This table covers 9 crystals that contain iron. The columns give mean nearest-neighbour distance and density, calculated with LDA in Quantum ESPRESSO. No calculation is needed for the mean atomic mass. The formula gives it. The volumes here come from LDA. They are usually slightly smaller than measured, and the densities slightly higher.

```
crystal,mean nearest-neighbour distance (Å),mean atomic mass (u),density (g/cm³)
Mn2FePt3 (Cmmm),2.6124,125.16,15.88
Cr3Fe3Ir2 (P-6m2),2.4330,88.50,13.13
MnFeCo (P3m1),2.3696,56.57,9.65
FeTe2 (Pnnm),2.5062,103.68,8.52
FeCo2Si (Heusler),2.3762,50.45,8.11
Fe3RuC4 (R3),1.8639,39.58,7.67
MnAlFe2 (Heusler),2.3994,48.40,7.56
CaFe2As2 (I4/mmm),2.4275,60.32,6.53
FeNiS4 (P2/m),2.1806,40.46,5.02
```

- Sorted by mean atomic mass, the crystals show a mostly rising mean nearest-neighbour distance. A crystal with a higher mean atomic mass usually has a larger mean nearest-neighbour distance.
- Compare MnFeCo and MnAlFe2. For MnFeCo, the mean atomic mass is 56.57 u, for MnAlFe2 it is 48.40 u. So the mean atomic mass of MnFeCo is higher. But the mean nearest-neighbour distance of MnFeCo, 2.3696 Å, is smaller than that of MnAlFe2, 2.3994 Å.
- Mn2FePt3 has the largest mean nearest-neighbour distance in the table, 2.6124 Å. The smallest mean nearest-neighbour distance belongs to Fe3RuC4, with 1.8639 Å.